UPET calculations with PET-OMAD-S gave the mean nearest-neighbour distance, formation energy and Debye temperature of the 16 crystals that contain copper set out in the table.

| crystal | structure | mean nearest-neighbour distance (Å) | formation energy (eV/atom) | elastic Debye temperature (K) |
|---|---|---|---|---|
| SrCaCu4Si4 | Cmmm | 2.531 | -0.427 | 447.91 |
| Al2CuRu3 | P-3m1 | 2.542 | -0.239 | 447.00 |
| YCuAsP | P4/nmm | 2.580 | -0.962 | 393.31 |
| CuGePS | R3m | 2.214 | -0.255 | 360.22 |
| MgCuS2 | C2/m | 2.356 | -0.746 | 355.74 |
| CuAg3Ru4 | R-3m | 2.676 | 0.523 | 331.96 |
| Ga4Cu2P2Se3S | C2 | 2.326 | -0.463 | 317.08 |
| TiNbCu4 | Amm2 | 2.569 | 0.019 | 315.81 |
| Nb2CuRu | P4/mmm | 2.713 | -0.003 | 292.17 |
| CuPd3 | Cu3Au type | 2.693 | -0.052 | 286.90 |
| AlCu2Ag | Pm | 2.565 | -0.035 | 280.81 |
| Cu2AuSn | Ama2 | 2.611 | -0.027 | 206.18 |
| CuAuSn2 | R3 | 2.636 | -0.132 | 195.09 |
| Cu2HgSiTe4 | I-42m | 2.585 | -0.068 | 189.57 |
| CuAg3Au2Sn6 | R-3 | 2.720 | -0.082 | 176.92 |
| ZrCu2Bi2 | P-3m1 | 2.708 | -0.110 | 162.89 |

- There is a general tendency in the table for a larger mean nearest-neighbour distance to go with a lower Debye temperature, although it does not hold for every pair.
- CuAg3Ru4 goes against this: its mean nearest-neighbour distance is larger than that of AlCu2Ag (2.676 Å against 2.565 Å), yet its Debye temperature is higher (331.96 K against 280.81 K).
- Another pair that goes against the trend is Nb2CuRu and Cu2HgSiTe4. The mean nearest-neighbour distance of Nb2CuRu is larger (2.713 Å vs 2.585 Å), but its Debye temperature of 292.17 K is higher than the 189.57 K of Cu2HgSiTe4.
- Mean nearest-neighbour distance hardly separates Nb2CuRu from CuAg3Au2Sn6 (2.713 Å and 2.720 Å), whereas Debye temperature does so clearly (292.17 K and 176.92 K).